# Films with (111) faces: work function and maximum atomic spin moment

The table below gives the work function and maximum atomic spin moment of 10 films with (111) faces, calculated with PBEsol in VASP 6.6.1. The crystal structures had been relaxed beforehand with PBE.

| crystal | crystal structure | film | work function (eV) | max. spin moment of an atom (μB) |
|---|---|---|---|---|
| Ta9Fe2(111) | – | 10 Å, Fe at the surface | 4.30 | 1.63 |
| Ni6PtGe(111) | – | 8 Å, Ge at the surface | 5.01 | 0.48 |
| Co(111) | fcc | 10.2 Å | 5.11 | 1.73 |
| VPt3(111) | Cu3Au type | 13.6 Å | 5.36 | 1.40 |
| Ni3Pt(111) | Cu3Au type | 10.6 Å | 5.30 | 0.76 |
| Zr2Ir3Ru3(111) | – | 9 Å, Ru at the surface | 4.54 | 0.00 |
| Fe(111) | bcc | 9.0 Å | 3.98 | 2.84 |
| Fe3Pt(111) | Cu3Au type | 8.6 Å | 4.92 | 2.85 |
| Ag2Ru(111) | antifluorite | 3.6 Å | 4.60 | 1.81 |
| Ti3Ag(111) | Cu3Au type | 9.5 Å | 4.25 | 0.29 |

There is no evident connection between the maximum atomic spin moment and the work function among these crystals.